The numbers below are calculated, not measured: net spin moment per atom and band gap for 13 crystals that contain potassium, obtained with HSE06 in VASP. Before these calculations, the structures had been relaxed with a different method, PBEsol. The mean atomic mass is listed for reference. It is fixed by the composition, not computed.

```json
[
  {"crystal": "KCoF3 (cubic perovskite)", "net moment per atom (μB)": 0.60, "band gap (eV)": 0.00, "mean atomic mass (u)": 31.01},
  {"crystal": "KMnTlF4 (I4mm)", "net moment per atom (μB)": 0.71, "band gap (eV)": 3.29, "mean atomic mass (u)": 53.49},
  {"crystal": "CsRbKCrF6 (F-43m)", "net moment per atom (μB)": 0.30, "band gap (eV)": 6.00, "mean atomic mass (u)": 42.35},
  {"crystal": "Cs2KCrF6 (Fm-3m)", "net moment per atom (μB)": 0.30, "band gap (eV)": 5.96, "mean atomic mass (u)": 47.09},
  {"crystal": "KCrAs2S7 (C2)", "net moment per atom (μB)": 0.27, "band gap (eV)": 2.11, "mean atomic mass (u)": 42.31},
  {"crystal": "K2MnF6 (Fm-3m)", "net moment per atom (μB)": 0.33, "band gap (eV)": 5.54, "mean atomic mass (u)": 27.46},
  {"crystal": "KNiF3 (I4/mcm)", "net moment per atom (μB)": 0.40, "band gap (eV)": 5.18, "mean atomic mass (u)": 30.96},
  {"crystal": "KVAgF6 (F-43m)", "net moment per atom (μB)": 0.11, "band gap (eV)": 0.79, "mean atomic mass (u)": 34.66},
  {"crystal": "KMnSb (P4/nmm)", "net moment per atom (μB)": 0.00, "band gap (eV)": 1.82, "mean atomic mass (u)": 71.93},
  {"crystal": "Cs2KHoCl6 (Fm-3m)", "net moment per atom (μB)": 0.40, "band gap (eV)": 5.83, "mean atomic mass (u)": 68.25},
  {"crystal": "CsKMnF4 (I4mm)", "net moment per atom (μB)": 0.71, "band gap (eV)": 4.32, "mean atomic mass (u)": 43.28},
  {"crystal": "K2MnF4 (I4/mmm)", "net moment per atom (μB)": 0.00, "band gap (eV)": 4.83, "mean atomic mass (u)": 29.88},
  {"crystal": "KFeSe2 (C2/c)", "net moment per atom (μB)": 0.00, "band gap (eV)": 1.94, "mean atomic mass (u)": 63.22}
]
```

There is no clear trend linking net spin moment per atom and band gap among the entries here. The 9 crystals that contain fluorine have a mean net spin moment per atom of 0.38 μB, and the rest have a mean of 0.17 μB.